Calculations with PET-OMAD-S in UPET provide the transverse speed of sound and elastic constant C44 of the 12 crystals that contain strontium shown in the table below.

| crystal | structure | transverse speed of sound (km/s) | C44 (GPa) |
|---|---|---|---|
| NaSrSb | half-Heusler | 1.70 | 9.3 |
| SrWSe4 | I4_1/a | 1.28 | 11.9 |
| SrPb3 | Cu3Au type | 1.28 | 22.0 |
| Sr2RuH6 | Fm-3m | 2.61 | 26.6 |
| Sr2CaTe3 | P-3m1 | 2.15 | 30.2 |
| SrOs4Sb12 | Im-3 | 2.13 | 33.9 |
| SrO | NiAs type | 3.06 | 36.0 |
| SrGe2 | CdI2 type | 2.24 | 39.5 |
| SrSi2 | P4_332 | 2.97 | 42.4 |
| SrAlSiH | P3m1 | 3.53 | 43.5 |
| SrAu2Si2 | I4/mmm | 2.17 | 53.6 |
| Sr6HfO8 | Fm-3m | 3.33 | 58.1 |

Sr6HfO8 stands at the upper end of the range, with an elastic constant C44 of 58.1 GPa, and NaSrSb at the lower end, with 9.3 GPa. A higher transverse speed of sound is, for the most part, accompanied by a higher elastic constant C44.

One departure concerns SrO and SrAu2Si2. With a transverse speed of sound of 3.06 km/s, SrO exceeds SrAu2Si2 (2.17 km/s), while its elastic constant C44, at 36.0 GPa, is lower than that of SrAu2Si2, at 53.6 GPa. SrOs4Sb12 and SrAu2Si2 have nearly the same transverse speed of sound, 2.13 km/s and 2.17 km/s, yet clearly different values of elastic constant C44, 33.9 GPa and 53.6 GPa.